Listed below are the calculated density and volume per atom of 13 elemental crystals. All values come from RPBE calculations carried out in VASP.

| crystal | structure | density (g/cm³) | volume per atom (Å³) |
|---|---|---|---|
| W | P6_3/mmc | 18.2 | 16.74 |
| W | Pm-3m | 16.4 | 18.65 |
| Ta | Pm-3m | 14.3 | 21.04 |
| Hf | bcc | 12.9 | 22.92 |
| Tl | bcc | 10.1 | 33.71 |
| Lu | bcc | 9.3 | 31.13 |
| As | hcp | 6.3 | 19.64 |
| La | hcp | 5.8 | 39.92 |
| P | R-3m | 3.1 | 16.71 |
| C | bcc | 2.9 | 6.82 |
| Sc | I4/mmm | 2.9 | 25.76 |
| B | bcc | 2.9 | 6.24 |
| Na | P6_3/mmc | 1.0 | 39.68 |

The volume per atom ranges from 6.24 Å³ for B to 39.92 Å³ for La. No clear connection between the volume per atom and the density can be seen among these crystals. Dividing the mean atomic mass, in u, by the volume per atom, in Å³, and multiplying by 1.6605 yields the density in g/cm³.